This table covers 12 crystals of space group C2/m. Their effective hole mass and minimum direct gap were obtained from calculations with PBE in CP2K. All structures had been relaxed with r2SCAN prior to the calculations reported here. The mean atomic mass is given by the composition alone and requires no calculation of the crystal.

| crystal | hole mass (mₑ) | mean atomic mass (u) | minimum direct gap (eV) |
|---|---|---|---|
| SiGe3O8 | 1.33 | 31 | 2.24 |
| Mg4Zn3O7 | 1.40 | 29 | 2.95 |
| LaTaPb2O6 | 0.90 | 83 | 1.97 |
| MgTiO3 | 2.27 | 24 | 2.80 |
| Y3Al4N7 | 0.61 | 34 | 1.77 |
| Y3Ga4N7 | 0.57 | 46 | 1.77 |
| ScTaPb2O6 | 0.77 | 74 | 2.37 |
| SiSn3O8 | 1.62 | 43 | 1.24 |
| Ti3SiO8 | 2.18 | 25 | 1.43 |
| TaPb2BiO6 | 0.49 | 90 | 2.21 |
| Ba4NbInO8 | 1.75 | 63 | 2.97 |
| Zn2Pb3Te4Se | 0.35 | 134 | 0.39 |

As the mean atomic mass increases, the effective hole mass tends to decrease. LaTaPb2O6 has a higher mean atomic mass than Y3Ga4N7 (83 u against 46 u), yet its effective hole mass is larger, at 0.90 mₑ against 0.57 mₑ. Of the entries, 9 contain oxygen. Their effective hole mass averages 1.41 mₑ, against 0.51 mₑ for the others.